Calculated density and mean nearest-neighbour distance of crystals of space group I-4

The density and mean nearest-neighbour distance of 8 crystals of space group I-4 in this table come from PET-MAD-S 1.6 calculations in UPET. The atomic mass column is taken from the chemical formula alone.

```
crystal,mean atomic mass (u),density (g/cm³),mean nearest-neighbour distance (Å)
NaLaW2O8,55,6.577,1.9048
In2CdTe4,122,5.588,2.8181
Ga2CdTe4,109,5.535,2.6709
ZnGa2Te4,102,5.535,2.6438
Al2CdTe4,97,4.876,2.6662
Al2CdS4,42,3.076,2.3009
LiGePO4,25,3.057,1.7069
NaLiGa2S4,37,2.846,2.3608
```

Of all crystals here, NaLaW2O8 has the highest density and NaLiGa2S4 the lowest. The mean atomic mass and the density tend to rise together: a higher mean atomic mass mostly comes with a higher density. Ga2CdTe4 does not fit this trend. Its mean atomic mass is higher than that of NaLaW2O8 (109 u against 55 u), yet its density is lower (5.535 g/cm³ against 6.577 g/cm³). More room per atom explains why Ga2CdTe4 is less dense than NaLaW2O8 even with heavier atoms: the volume per atom is 32.7 Å³ for Ga2CdTe4 and 13.8 Å³ for NaLaW2O8. The 4 crystals that contain tellurium have a mean density of 5.383 g/cm³, the others one of 3.889 g/cm³.